For 9 nitrogen interstitials I computed the defect formation energy and maximum shift of a host atom with PET-OMat-S in UPET 0.3.1. The table gives the results.

| crystal | crystal structure | defect | defect formation energy (eV) | max. shift of a host atom (Å) |
|---|---|---|---|---|
| Ba5Si3 | P4/ncc | N interstitial, cell of 33 atoms | -1.0 | 0.33 |
| Fe3Pd | Cu3Au type | N interstitial, cell of 33 atoms | -0.8 | 0.07 |
| MnSe | Immm | N interstitial, +2% biaxial strain in the (11-20) plane, cell of 37 atoms | 1.4 | 0.77 |
| Zr4CN3 | C2/m | N interstitial, cell of 33 atoms | 2.1 | 0.57 |
| Zr2HfN3 | P2/m | N interstitial, cell of 25 atoms | 2.9 | 0.29 |
| Ir | fcc | N interstitial, cell of 28 atoms | 3.1 | 0.21 |
| Sc3AlIn2N6 | P31m | N interstitial, cell of 37 atoms | 3.1 | 0.22 |
| AlGaIn6N8 | P3m1 | N interstitial, cell of 33 atoms | 3.4 | 0.56 |
| Ge3N4 | P6_3/m | N interstitial, cell of 43 atoms | 4.5 | 0.43 |

There is no clear pattern connecting the defect formation energy with the maximum shift of a host atom in these data.

The defects are neutral, and their energies refer to atoms exchanged with the pure elements.